Table of band gaps for crystals of the CdI2 type that contain sulfur

Using Quantum ESPRESSO with LDA, the band gaps were computed for 7 crystals of the CdI2 type that contain sulfur. The table below summarises the results. The structures used here had previously been relaxed with r2SCAN+D3(BJ). The mean atomic mass did not come from the calculations. It was obtained directly from the formula of each crystal.

```
crystal,mean atomic mass (u),band gap (eV)
RuS2,55.06,0.00
NbS2,52.34,0.00
TiS2,37.33,0.00
PtS2,86.40,0.48
GeS2,45.58,0.51
ZrS2,51.78,0.74
SnS2,60.94,1.23
```

No clear relation between the band gap and the mean atomic mass was apparent in this table. With LDA, band gaps generally come out smaller than those found by measurement.